Shear modulus and minimum optical phonon frequency of crystals of space group Pmm2

The following shear modulus and minimum optical phonon frequency values were obtained from VASP calculations with PBE. The set comprised 17 crystals of space group Pmm2.

\begin{tabular}{lrr}
\hline
crystal & shear modulus (GPa) & min. optical phonon at Γ (cm⁻¹) \\
\hline
TaNb3N4 & 237.6 & 122.84 \\
TaVN2 & 236.2 & 235.66 \\
WMoSiN & 96.4 & 128.84 \\
YScIn2N4 & 89.8 & 89.18 \\
BaCaHf2O6 & 75.2 & 71.30 \\
AlGaPN & 65.5 & 148.11 \\
Li2TaNbO6 & 62.7 & 75.65 \\
AlBSbAs & 48.0 & 76.23 \\
ScCuSeO & 42.9 & 71.73 \\
Al4SbAsP2 & 39.6 & 71.34 \\
Ni2SiGe & 38.5 & 136.86 \\
AlGaSbAs & 33.3 & 66.98 \\
AlGaIn2As4 & 30.7 & 52.94 \\
AlGaBiP & 29.4 & 58.38 \\
AlGaBiSb & 23.6 & 45.14 \\
AlInBiAs & 22.0 & 39.13 \\
Ca3SbAs & 10.2 & 68.37 \\
\hline
\end{tabular}

As a rule, where the shear modulus was higher, the minimum optical phonon frequency was higher too. Against the tendency, BaCaHf2O6 shows a higher shear modulus than Ni2SiGe (75.2 GPa vs. 38.5 GPa), while its minimum optical phonon frequency is lower (71.30 cm⁻¹ vs. 136.86 cm⁻¹). Of the entries, 5 contain nitrogen. Their mean minimum optical phonon frequency was 144.93 cm⁻¹, against 69.50 cm⁻¹ for the others.